## Calculated volume per atom and density of crystals that contain cadmium

For this exercise I calculated the volume per atom and density of 12 crystals that contain cadmium with PBEsol, running VASP, and collected the results in the table below. The mean atomic mass in the table is not a result of the calculations. It follows from the formula alone.

| crystal | volume per atom (Å³) | mean atomic mass (u) | density (g/cm³) |
|---|---|---|---|
| ZnCdO2 (I4_1/amd) | 11.5 | 52 | 7.6 |
| Be3CdSe2S2 (P3m1) | 18.0 | 45 | 4.2 |
| ScCd (CsCl type) | 21.2 | 79 | 6.2 |
| Cd2P3I (C2/c) | 23.4 | 74 | 5.3 |
| Zn2Cd3Se2S3 (R3m) | 23.8 | 72 | 5.0 |
| CdGeAs2 (Aem2) | 25.2 | 84 | 5.5 |
| Cd6Se5S (P3m1) | 27.7 | 92 | 5.5 |
| ZnCdHg4Se6 (Cm) | 27.7 | 121 | 7.3 |
| Cd6Te3SeS2 (P31m) | 29.9 | 100 | 5.6 |
| CdHg5Te6 (P1) | 30.0 | 157 | 8.7 |
| Cd4HgTe4Se (P1) | 33.0 | 124 | 6.2 |
| CsCdI2Br (P4/mmm) | 38.3 | 116 | 5.0 |

I see a tendency for mean atomic mass and volume per atom to go up together, with some exceptions. Compare ScCd with Zn2Cd3Se2S3: with mean atomic mass values of 79 u and 72 u, the mean atomic mass of ScCd is higher. Its volume per atom, however, is smaller, at 21.2 Å³ against 23.8 Å³. The same happens with CdHg5Te6 and CsCdI2Br. Although the mean atomic mass of CdHg5Te6 is higher than that of CsCdI2Br (157 u and 116 u), the volume per atom of CdHg5Te6 is smaller: 30.0 Å³ compared with 38.3 Å³. Keep in mind that these calculations say nothing about whether each crystal can actually be made. Some are known only on paper.